For this numerical experiment the minimum direct gap and ionisation energy of 9 films with (110) faces were calculated with HSEsol, using VASP, and the results are collected in the following table. The crystal structures were taken from an earlier relaxation with LDA.

```
crystal	crystal structure	film	minimum direct gap (eV)	ionisation energy (eV)
YScAl2N4(110)	–	8 Å, Y at the surface	0.93	2.403
InSb(110)	zinc blende	18.2 Å	1.09	4.934
ZnSnSb2(110)	I-42d	4.4 Å	1.35	5.198
LuScAl2N4(110)	–	8 Å, Lu at the surface	1.58	3.087
SnS2(110)	I-42d	7.6 Å	2.31	6.922
ScAl2GaN4(110)	–	8 Å, Ga at the surface	2.49	5.522
ScAlN2(110)	–	8 Å, Sc at the surface	2.51	4.220
RbKCl2(110)	P4/mmm	9.4 Å	6.11	7.066
SiO2(110)	C222_1	4.3 Å	7.45	9.771
```

The ionisation energy and the minimum direct gap broadly rise together: crystals whose ionisation energy is higher usually also have a larger minimum direct gap. Not all crystals follow the trend, as InSb(110) and LuScAl2N4(110) show. The ionisation energy is higher for InSb(110) (4.934 eV versus 3.087 eV), but the minimum direct gap of InSb(110), 1.09 eV, is smaller than that of LuScAl2N4(110), 1.58 eV.